None of the numbers below were measured. The volume per atom and lattice parameter c of these 8 crystals with the rutile structure were calculated with optB88-vdW in VASP.

```json
[
  {"crystal": "Se2C", "volume per atom (Å³)": 30.064, "c (Å)": 5.9011},
  {"crystal": "CS2", "volume per atom (Å³)": 25.982, "c (Å)": 5.8378},
  {"crystal": "CO2", "volume per atom (Å³)": 13.705, "c (Å)": 4.6586},
  {"crystal": "Te2C", "volume per atom (Å³)": 35.951, "c (Å)": 4.5885},
  {"crystal": "IrSe2", "volume per atom (Å³)": 21.467, "c (Å)": 3.9531},
  {"crystal": "SnO2", "volume per atom (Å³)": 12.478, "c (Å)": 3.2412},
  {"crystal": "IrO2", "volume per atom (Å³)": 10.952, "c (Å)": 3.2005},
  {"crystal": "GeO2", "volume per atom (Å³)": 9.823, "c (Å)": 2.9343}
]
```

Look down the table and a trend appears: crystals whose lattice parameter c is larger usually have a volume per atom that is larger. CS2 and Te2C go against this trend. CS2 has the larger lattice parameter c (5.8378 Å against 4.5885 Å), yet its volume per atom is smaller, at 25.982 Å³ against 35.951 Å³. With 4.6586 Å and 4.5885 Å, CO2 and Te2C are almost twins in lattice parameter c. Their volume per atom is another matter: 13.705 Å³ for CO2, 35.951 Å³ for Te2C.